## Density and mean nearest-neighbour distance of crystals that contain tin

The table lists the density and mean nearest-neighbour distance of 18 crystals that contain tin, calculated with LDA in CP2K. Unlike the other columns, the mean atomic mass was obtained from the formula alone.

<table>
<tr><th>crystal</th><th>mean atomic mass (u)</th><th>density (g/cm³)</th><th>mean nearest-neighbour distance (Å)</th></tr>
<tr><td>Rb2SnI6 (Fm-3m)</td><td>116.8</td><td>4.85</td><td>3.1040</td></tr>
<tr><td>CdSnI4 (C2/m)</td><td>123.1</td><td>5.63</td><td>3.0105</td></tr>
<tr><td>SnPbSe2 (P4/mmm)</td><td>121.0</td><td>7.65</td><td>2.9725</td></tr>
<tr><td>Sn3Se2S (Cmmm)</td><td>91.0</td><td>6.07</td><td>2.8963</td></tr>
<tr><td>Ge4Sn2Te3Se3 (Cm)</td><td>95.6</td><td>6.22</td><td>2.6993</td></tr>
<tr><td>Mg2CdSn5Se8 (Pm)</td><td>86.6</td><td>5.49</td><td>2.6629</td></tr>
<tr><td>GeSnSe4 (P2/m)</td><td>84.5</td><td>6.13</td><td>2.5982</td></tr>
<tr><td>SnSe2 (Pa-3)</td><td>92.2</td><td>5.54</td><td>2.5836</td></tr>
<tr><td>NiSn (Pnma)</td><td>88.7</td><td>9.33</td><td>2.4732</td></tr>
<tr><td>Si2Ge4SnPb (I-4)</td><td>84.1</td><td>5.83</td><td>2.4411</td></tr>
<tr><td>TiSnS4 (Imma)</td><td>49.1</td><td>4.01</td><td>2.4335</td></tr>
<tr><td>Si7Sn (R3m)</td><td>39.4</td><td>3.11</td><td>2.3528</td></tr>
<tr><td>SnO (zinc blende)</td><td>67.4</td><td>5.87</td><td>2.3131</td></tr>
<tr><td>CaCdSnO3 (P4mm)</td><td>53.2</td><td>5.71</td><td>2.2076</td></tr>
<tr><td>CdSnO3 (Pnma)</td><td>55.8</td><td>7.83</td><td>2.0833</td></tr>
<tr><td>Si4GeSnC2 (I-4)</td><td>41.0</td><td>4.44</td><td>2.0528</td></tr>
<tr><td>Si6GeSn2PbC6 (Pm)</td><td>47.4</td><td>5.51</td><td>1.9567</td></tr>
<tr><td>Si3SnO8 (Cmmm)</td><td>27.6</td><td>5.32</td><td>1.7930</td></tr>
</table>

At 3.1040 Å, Rb2SnI6 showed the largest mean nearest-neighbour distance of the table. Si3SnO8 showed the smallest mean nearest-neighbour distance, at 1.7930 Å. A higher mean atomic mass generally went together with a larger mean nearest-neighbour distance. One exception was CdSnO3: its mean atomic mass was higher than that of Si7Sn (55.8 u against 39.4 u), yet its mean nearest-neighbour distance was smaller (2.0833 Å against 2.3528 Å).